Using GPAW and r2SCAN, we determined the formation energy and band gap of 7 crystals that contain cadmium. The table summarizes these results. Values of the mean atomic mass were taken from the formula of each crystal rather than from the calculations. These results did not indicate whether all listed crystals are accessible in practice, and some of them have been described only on paper.

| crystal | structure | formation energy (eV/atom) | mean atomic mass (u) | band gap (eV) |
|---|---|---|---|---|
| Cd6Te2Se3S | P3m1 | -0.68 | 99.9 | 0.5 |
| Li2CdSi | P-6m2 | 0.33 | 38.6 | 0.0 |
| Cd6Te5Se | Cm | -0.59 | 116.0 | 1.0 |
| CdGeTeS | R3m | -0.30 | 86.2 | 0.3 |
| CdBi2 | I4_122 | 0.05 | 176.8 | 0.0 |
| Mg3CdCu8 | P-4m2 | -0.11 | 57.8 | 0.0 |
| CdSn2Pb3Se6 | Cmmm | -0.57 | 120.4 | 0.0 |

Of the crystals listed, Li2CdSi had the highest formation energy (0.33 eV/atom) and Cd6Te2Se3S the lowest (-0.68 eV/atom). The data showed a general tendency for the formation energy to be lower where the band gap was larger. One deviation concerned Cd6Te5Se and Cd6Te2Se3S. Although Cd6Te5Se had the larger band gap, with 1.0 eV against 0.5 eV, its formation energy (-0.59 eV/atom) was higher than that of Cd6Te2Se3S (-0.68 eV/atom). The mean formation energy was -0.61 eV/atom among the 3 crystals that contain selenium and -0.01 eV/atom among the others.